Calculated density of states near the Fermi level and Fermi velocity for 7 crystals that contain platinum (PBE+SOC, VASP). Before these runs the structures were relaxed with a different method, PBEsol. Mean atomic masses were taken from the formulae and are not outputs of the runs.

```
crystal,structure,DOS within 0.2 eV of the Fermi level (states/eV per atom),mean Fermi velocity (×10⁵ m/s),mean atomic mass (u)
AlPt,I4_1/amd,0.2,9.437,111.03
CuPt,I4_1/amd,0.7,2.464,129.31
LiInPtPb,F-43m,0.3,7.555,131.01
SrPtSb,P-6m2,0.5,5.954,134.82
PtRh,I4_1/amd,1.6,3.375,149.00
AgPt,I4_1/amd,0.6,2.819,151.48
InCdPtPb,F-43m,0.5,8.309,157.38
```

There is a general tendency here for a higher density of states near the Fermi level to go with a lower Fermi velocity. The trend fails for PtRh and CuPt. Although the density of states near the Fermi level of PtRh is higher (1.6 states/eV per atom, against 0.7 states/eV per atom), its Fermi velocity is higher, at 3.375 ×10⁵ m/s against 2.464 ×10⁵ m/s. Range of Fermi velocity: from 2.464 ×10⁵ m/s for CuPt up to 9.437 ×10⁵ m/s for AlPt.